Properties of crystals that contain scandium: band gaps

This table gives calculated band gaps for 11 crystals that contain scandium. The calculations used revPBE and were run in SIESTA. For the relaxation of the structures, which was done first, PBEsol was used. As a quantity determined by the formula, the mean atomic mass is not among the calculated results.

| crystal | structure | mean atomic mass (u) | band gap (eV) |
|---|---|---|---|
| Sc2O3 | R-3c | 27.58 | 4.249 |
| ScAl2GaO6 | Cm | 26.46 | 3.829 |
| Lu2ScAlO6 | I4/m | 51.79 | 3.720 |
| ScGa4InN6 | Cm | 43.56 | 1.788 |
| ScGaN2 | Fd-3m | 35.67 | 1.396 |
| Y2Sc2InN5 | Cm | 45.26 | 1.028 |
| Sc4InN5 | C2/m | 36.47 | 0.748 |
| MgScPtSi | P6_3mc | 73.11 | 0.000 |
| ScAg | CsCl type | 76.41 | 0.000 |
| Ba4ScTa2SbO12 | P4/mmm | 63.50 | 0.000 |
| NaScCdHg | P4mm | 95.24 | 0.000 |

The 4 crystals that contain oxygen have a mean band gap of 2.950 eV, compared with 0.709 eV for the rest. Across the table, the mean atomic mass is usually lower where the band gap is larger. Compared with Sc4InN5, Lu2ScAlO6 has a larger band gap (3.720 eV versus 0.748 eV) but a higher mean atomic mass (51.79 u versus 36.47 u), contrary to the general pattern. In most cases, revPBE gives band gaps smaller than the measured ones.